I ran MACE-MPA-0 calculations in MACE on 12 films that contain aluminium to get their surface energy and mean nearest-neighbour distance. The table gives the results.

| crystal | crystal structure | film | surface energy (J/m²) | mean nearest-neighbour distance (Å) |
|---|---|---|---|---|
| Al2O3(11-20) | R-3c | 4.8 Å | 1.745 | 1.81 |
| NbAl5(10-10) | P6_322 | 13.0 Å | 1.922 | 2.75 |
| Al3Rh(110) | P4/mmm | 6.1 Å | 1.282 | 2.61 |
| BeAl2Ni3(010) | Cmmm | 6.0 Å | 1.501 | 2.35 |
| Al5CoNi4(110) | P4/m | 4.6 Å | 2.221 | 2.42 |
| Y2ScAlO6(11-20) | P-6m2 | 7.0 Å | 0.929 | 1.98 |
| Al2Pt(311) | antifluorite | 3.6 Å | 1.510 | 2.44 |
| La2AlGa3Ni2(100) | Cmmm | 10.6 Å | 1.118 | 2.60 |
| AlInCdO4(11-20) | R3m | 8.4 Å | 0.806 | 1.98 |
| GaAl3N4(010) | Cm | 4.7 Å | 2.058 | 1.84 |
| Ti3Al(0001) | P6_3/mmc | 9.2 Å | 1.736 | 2.76 |
| ScAlGaN3(010) | Imm2 | 4.3 Å | 0.888 | 2.08 |

In this set the surface energy does not follow the mean nearest-neighbour distance in any clear way. A similar mean nearest-neighbour distance does not mean a similar surface energy here: Al5CoNi4(110) has 2.42 Å and 2.221 J/m², Al2Pt(311) has 2.44 Å and 1.510 J/m². The 3 crystals that contain oxygen have a mean surface energy of 1.160 J/m², the others one of 1.582 J/m².